# Table: densities of states near the Fermi level of crystals that contain nickel

Listed below are the densities of states near the Fermi level of 10 crystals that contain nickel, as calculated with PBEsol in VASP 6.6.1. The crystal structures had been relaxed with LDA before these calculations. No calculation is involved in the mean atomic mass. It is fixed by the formula.

| crystal | structure | DOS within 0.2 eV of the Fermi level (states/eV per atom) | mean atomic mass (u) |
|---|---|---|---|
| NiPtSi2 | Pmc2_1 | 0.229 | 77.49 |
| NiPd2PtSi4 | Pm | 0.273 | 72.37 |
| AlNi | P6/mmm | 0.370 | 42.84 |
| NiAuSn8 | C222 | 0.372 | 120.53 |
| Ni3Sn2Sb2 | C2/m | 0.396 | 93.86 |
| Al2CoNi | P4/mmm | 0.549 | 42.90 |
| NiSiAs | half-Heusler | 0.580 | 53.90 |
| Fe2Co3Ni3 | P-4m2 | 0.770 | 58.07 |
| FeNi | R-3m | 0.981 | 57.27 |
| MnCoNi3Pd3 | P-4m2 | 1.409 | 76.15 |

Knowing the mean atomic mass of a crystal here does not tell you much about its density of states near the Fermi level. MnCoNi3Pd3 has the highest density of states near the Fermi level of all entries (1.409 states/eV per atom), while NiPtSi2 has the lowest (0.229 states/eV per atom).